**Tabulated net spin moment per atom outside the frozen 4f shells and band gap on the k-point mesh of crystals of four elements**

Listed below are 7 crystals of four elements together with their net spin moment per atom outside the frozen 4f shells and band gap on the k-point mesh, as calculated with PBE+U using VASP. Zero stands for any gap under 0.1 eV.

| crystal | net moment per atom, without frozen 4f (μB) | gap on the k-point mesh (eV) |
|---|---|---|
| SmV2BiO6 (P1) | 0.000 | 1.8 |
| Tb2VMnO6 (P2_1/c) | 0.000 | 1.3 |
| Gd2ErAl9Ni6 (P6/mmm) | 0.000 | 0.0 |
| Pr2Mn3Sb3O14 (C2/m) | 0.182 | 1.2 |
| Sr2NdNi3O8 (P4/mmm) | 0.214 | 0.0 |
| BaPr2Mn3O9 (C2/m) | 0.733 | 0.0 |
| EuErLuO4 (Pnma) | 1.000 | 1.6 |

The net spin moment per atom outside the frozen 4f shells and the band gap on the k-point mesh show no clear relation in this table.